Calculations with PBE+rVV10L in VASP 6.6.1 give the transverse speed of sound, longitudinal speed of sound and elastic constant C44 for the 6 crystals of three elements in the table below.

| crystal | structure | transverse speed of sound (km/s) | longitudinal speed of sound (km/s) | C44 (GPa) |
|---|---|---|---|---|
| SiCO4 | F-43m | 5.68 | 11.28 | 98 |
| Sc3GaC | Pm-3m | 4.67 | 7.40 | 80 |
| Sc3GaSi | Pm-3m | 3.55 | 5.99 | 23 |
| Sc3GaGe | Pm-3m | 3.20 | 5.46 | 20 |
| Ga2AsP | P-4m2 | 3.14 | 5.35 | 58 |
| Zn2TeSe | P3m1 | 2.08 | 3.91 | 19 |

The elastic constant C44 is highest for SiCO4, at 98 GPa, and lowest for Zn2TeSe, at 19 GPa. There is a tendency for the longitudinal speed of sound and the elastic constant C44 to rise together: crystals with a higher longitudinal speed of sound usually have a higher elastic constant C44.

Sc3GaSi and Ga2AsP go against the tendency. Although the longitudinal speed of sound of Sc3GaSi is higher (5.99 km/s versus 5.35 km/s), its elastic constant C44 is lower than that of Ga2AsP (23 GPa versus 58 GPa). The series Sc3GaC 80 GPa, Sc3GaSi 23 GPa, Sc3GaGe 20 GPa differs in one element only, taken from successive rows of one group. The elastic constant C44 falls at every step.